## Computed formation energy and density of states near the Fermi level across crystals that contain hafnium

For 18 crystals that contain hafnium, the formation energy and density of states near the Fermi level were calculated with WC using SIESTA, and the table gives the results. Of the quantities shown, the mean atomic mass is the one set by the formula alone.

```
crystal            mean atomic mass (u)  formation energy (eV/atom)  DOS within 0.2 eV of the Fermi level (states/eV per atom)
HfTi3N4 (Pm-3m)                   47.26                       -2.17                                                       0.42
HfV3N4 (Pm-3m)                    48.42                       -1.54                                                       0.82
HfTiNbN3 (P3m1)                   60.21                       -1.90                                                       0.38
Zr3HfN4 (Pm-3m)                   63.52                       -2.19                                                       0.32
HfVCN (R3m)                       63.86                       -1.25                                                       0.45
HfNb3N4 (Pm-3m)                   64.15                       -1.59                                                       0.46
Zr2HfN3 (P-3m1)                   67.16                       -2.19                                                       0.30
ZrHf2TiN4 (I-4m2)                 69.01                       -2.16                                                       0.35
HfIn3N4 (Pm-3m)                   72.37                       -0.42                                                       0.26
HfNiSi2 (P4/mmm)                  73.34                       -0.49                                                       0.46
HfTaVN3 (P3m1)                    75.40                       -1.58                                                       0.57
Hf2MoN3 (P-3m1)                   82.49                       -1.62                                                       0.45
Hf2WC3 (I4/mmm)                   96.14                       -0.67                                                       0.35
HfTa3C4 (Pmmm)                    96.17                       -0.84                                                       0.31
HfCu2 (I4/mmm)                   101.86                       -0.13                                                       0.49
KYHf2Te6 (Amm2)                  125.06                       -0.73                                                       0.21
HfSn (P2_13)                     148.60                       -0.32                                                       0.84
HfAu2 (I4/mmm)                   190.81                       -0.60                                                       0.51
```

Of the crystals listed, 11 contain nitrogen. Their mean formation energy is -1.69 eV/atom, while that of the others is -0.54 eV/atom. Crystals with a higher formation energy mostly have a higher mean atomic mass as well. HfV3N4 and Zr2HfN3 run against this tendency: HfV3N4 has the higher formation energy (-1.54 eV/atom against -2.19 eV/atom), yet its mean atomic mass is lower, 48.42 u against 67.16 u. Another case runs against the trend. HfIn3N4 has a higher formation energy than HfTa3C4, -0.42 eV/atom against -0.84 eV/atom, but its mean atomic mass of 72.37 u is lower than the 96.17 u of HfTa3C4.